For 12 point defects in crystals that contain nitrogen, the defect formation energy, outward shift of the neighbours and maximum shift of a host atom were calculated with MACE-MPA-0 using MACE, and the results are collected in the table below.

```
crystal    crystal structure                                             defect  defect formation energy (eV)  mean outward shift of neighbours (Å)  max. shift of a host atom (Å)
Al3Ga2BN6               P31m                Al-on-Ga antisite, cell of 36 atoms                        -1.749                                 -0.05                          0.059
TaNbN2                 P-6m2                Ta-on-Nb antisite, cell of 36 atoms                        -0.057                                 -0.02                          0.023
HfTaNb2N4               P3m1  Ta-on-Nb antisite (site 1 of 2), cell of 32 atoms                         0.086                                 -0.03                          0.029
Ba3N                P6_3/mcm                        N vacancy, cell of 23 atoms                         0.456                                  0.22                          0.230
MgHg2N2                P-3m1                       Hg vacancy, cell of 34 atoms                         0.876                                  0.19                          0.214
GaInN2                 P-4m2                In-on-Ga antisite, cell of 32 atoms                         1.115                                  0.17                          0.173
GaInAsN                  R3m                As-on-Ga antisite, cell of 28 atoms                         1.490                                 -0.02                          0.082
In6P5N                  C222   In-on-P antisite (site 3 of 3), cell of 24 atoms                         1.721                                  0.13                          0.147
GaN              zinc blende                       Ga vacancy, cell of 31 atoms                         5.299                                  0.20                          0.204
AlGa2N3                 P3m1          N vacancy (site 2 of 6), cell of 47 atoms                         5.522                                 -0.04                          0.046
GaIn3N4                 P3m1                       Ga vacancy, cell of 31 atoms                         5.561                                  0.22                          0.229
Si5GeN8                   Pm         Si vacancy (site 5 of 5), cell of 27 atoms                        11.468                                  0.05                          0.168
```

Of the crystals in the table, the N vacancy in Ba3N has the largest maximum shift of a host atom (0.230 Å) and the Ta-on-Nb antisite in TaNbN2 the smallest (0.023 Å). The outward shift of the neighbours and the maximum shift of a host atom tend to increase together: crystals with a larger outward shift of the neighbours mostly show a larger maximum shift of a host atom. Compared with the Al-on-Ga antisite in Al3Ga2BN6, the Ta-on-Nb antisite in TaNbN2 has the larger outward shift of the neighbours (-0.02 Å against -0.05 Å) and nevertheless the smaller maximum shift of a host atom (0.023 Å against 0.059 Å), contrary to the tendency. The defects considered are neutral. Their energies are given for atoms exchanged with the pure elements.